## Calculated mean nearest-neighbour distance, ionisation energy, electron affinity and band gap for a set of films that contain rubidium

For 15 films that contain rubidium, the mean nearest-neighbour distance, ionisation energy, electron affinity and band gap given below were computed with VASP 6.6.1 at the PBE level.

| crystal | crystal structure | film | mean nearest-neighbour distance (Å) | ionisation energy (eV) | electron affinity (eV) | band gap (eV) |
|---|---|---|---|---|---|---|
| RbAsF6(11-20) | R-3 | 11.7 Å | 1.9307 | 9.4 | 4.4 | 4.9 |
| RbF(001) | rock salt | 8.6 Å | 2.8438 | 5.7 | 0.9 | 4.8 |
| CsRbF2(11-20) | R-3m | 8.4 Å | 2.7552 | 5.2 | 0.9 | 4.3 |
| Rb2KCl3(110) | – | 8 Å, Rb at the surface | 3.3094 | 5.3 | 1.2 | 4.1 |
| RbLaCl4(11-20) | R-3m | 10.2 Å | 2.8782 | 6.9 | 2.9 | 3.9 |
| Rb2BrCl(110) | P4/mmm | 14.5 Å | 3.4705 | 5.4 | 1.5 | 3.9 |
| RbBr(110) | rock salt | 14.9 Å | 3.4297 | 5.4 | 1.8 | 3.7 |
| CsRbICl(11-20) | R3m | 7.7 Å | 3.4218 | 5.0 | 1.7 | 3.3 |
| Rb2TiCl6(111) | Fm-3m | 5.9 Å | 2.6021 | 6.8 | 4.5 | 2.3 |
| CsRbLu2Se4(010) | C2/m | 10.4 Å | 2.9373 | 4.0 | 2.2 | 1.8 |
| Cs3RbK2Au6Se6(010) | – | 11 Å, K at the surface | 2.8001 | 4.1 | 2.6 | 1.5 |
| RbLaO2(11-20) | R-3m | 5.6 Å | 2.4765 | 2.8 | 1.4 | 1.4 |
| CsRbAu2Se2(010) | Amm2 | 3.6 Å | 2.7905 | 3.8 | 2.5 | 1.3 |
| Cs3RbAg2Au6Se6(010) | – | 11 Å, Ag at the surface | 2.6892 | 4.6 | 3.5 | 1.0 |
| Rb3Bi(0001) | P6_3/mmc | 5.8 Å | 3.8718 | 2.2 | 2.0 | 0.1 |

Crystals with a higher ionisation energy tend to have a larger band gap. This tendency is not without exceptions. Although Rb2TiCl6(111) has the higher ionisation energy (6.8 eV against 5.2 eV for CsRbF2(11-20)), its band gap of 2.3 eV is smaller than that of CsRbF2(11-20), 4.3 eV. The mean band gap is 4.7 eV for the 3 crystals that contain fluorine and 2.4 eV for all others.